The 6 crystals that contain germanium in the table come with their effective hole mass, band gap, volume per atom and density. These are revPBE results from VASP 6.6.1.

| crystal | structure | hole mass (mₑ) | band gap (eV) | volume per atom (Å³) | density (g/cm³) |
|---|---|---|---|---|---|
| Si3Ge | P3m1 | 0.192 | 0.488 | 21.51 | 3.0 |
| Zr2Si3GeN8 | R-3m | 1.094 | 2.203 | 10.63 | 5.0 |
| ZrSi3Ge2N8 | R-3m | 0.428 | 0.709 | 10.12 | 5.1 |
| SiGeSn2O8 | P-1 | 1.556 | 1.121 | 10.82 | 6.0 |
| GePb2SeS2 | P3m1 | 0.218 | 0.668 | 26.65 | 6.5 |
| Sr2HfGeO6 | Fm-3m | 1.204 | 4.016 | 12.89 | 6.7 |

The band gap tends to follow the effective hole mass. Higher values of one mostly come with higher values of the other. SiGeSn2O8 and Zr2Si3GeN8 go against this tendency. SiGeSn2O8 has the larger effective hole mass (1.556 mₑ against 1.094 mₑ), but its band gap is smaller (1.121 eV against 2.203 eV). The effective hole mass ranges from 0.192 mₑ for Si3Ge to 1.556 mₑ for SiGeSn2O8.

Whether each of these crystals can be made is an open question here. These calculations do not answer it. Some have never been made.